The table below holds the outward shift of the neighbours and maximum shift of a host atom of 12 point defects in crystals that contain bismuth, obtained from PBE+D3(BJ) calculations performed in VASP 6.6.1.

```
crystal       crystal structure                                                                                defect  mean outward shift of neighbours (Å)  max. shift of a host atom (Å)
BiSeI                      Pnma                                                    I-on-Se antisite, cell of 24 atoms                                   0.2                          0.369
Cu3BiSe2ClO8               Pmmn                                                   Cu-on-Se antisite, cell of 30 atoms                                   0.2                          0.359
BiTeCl                   P6_3mc                                                   Te-on-Bi antisite, cell of 24 atoms                                   0.1                          0.235
BiSbTe3                      Cm                                     Bi-on-Sb antisite (site 3 of 3), cell of 30 atoms                                   0.1                          0.076
BiSe                      P-3m1                                     Bi-on-Se antisite (site 3 of 3), cell of 36 atoms                                   0.0                          0.125
MnBi2Te4                   R-3m                                                          Mn vacancy, cell of 27 atoms                                   0.0                          0.257
BiSbTe2                    P3m1                                     Te-on-Bi antisite (site 1 of 3), cell of 36 atoms                                   0.0                          0.070
Bi2Sb2Te3Se3                R3m                           Te-on-Bi antisite (next to 3 Se and 3 Te), cell of 30 atoms                                   0.0                          0.159
BiTe                      P-3m1                                            Bi vacancy (site 2 of 3), cell of 35 atoms                                  -0.1                          0.215
Bi4Se3                     R-3m  Se vacancy (6-fold site), +0.8% biaxial strain in the (0001) plane, cell of 27 atoms                                  -0.1                          0.141
BiI                        C2/m                                            Bi vacancy (5-fold site), cell of 23 atoms                                  -0.1                          1.280
ScBi2SbTe6                  R3m                                            Te vacancy (site 2 of 6), cell of 29 atoms                                  -0.2                          0.346
```

The maximum shift of a host atom spans from 0.070 Å for the Te-on-Bi antisite in BiSbTe2 to 1.280 Å for the Bi vacancy in BiI. Across these crystals, the maximum shift of a host atom does not follow the outward shift of the neighbours in any evident way.